Below are band gaps for 13 crystals of space group P-4m2 that contain nitrogen. They come from calculations with HSE06@PBE, carried out in GPAW. These calculations start from structures relaxed earlier with PBE. Unlike the other columns, the mean atomic mass is taken from the formula rather than calculated.

```
crystal      band gap (eV)  mean atomic mass (u)
Ba2Zr2N3F3            3.20                 55.61
Y2AlInN4              1.20                 46.96
GaAlN2                3.95                 31.18
Ba2Hf2N3F3            3.56                 73.07
Al2Ga3InN6            2.49                 38.50
GaInN2                1.14                 53.14
Ba2Hf2H3N3            2.45                 67.67
YAlN2                 1.95                 35.98
B2PN                  1.35                 16.65
InAlN2                2.07                 42.45
InBN2                 1.80                 38.41
Ba2Hf2N3Cl3           1.45                 78.00
YGaN2                 1.49                 46.66
```

GaAlN2 has the largest band gap here, at 3.95 eV, and GaInN2 the smallest, at 1.14 eV. Across these crystals, the band gap does not follow the mean atomic mass in any obvious way. Among the 3 crystals that contain yttrium, the mean band gap is 1.55 eV, compared with 2.35 eV for the remaining ones.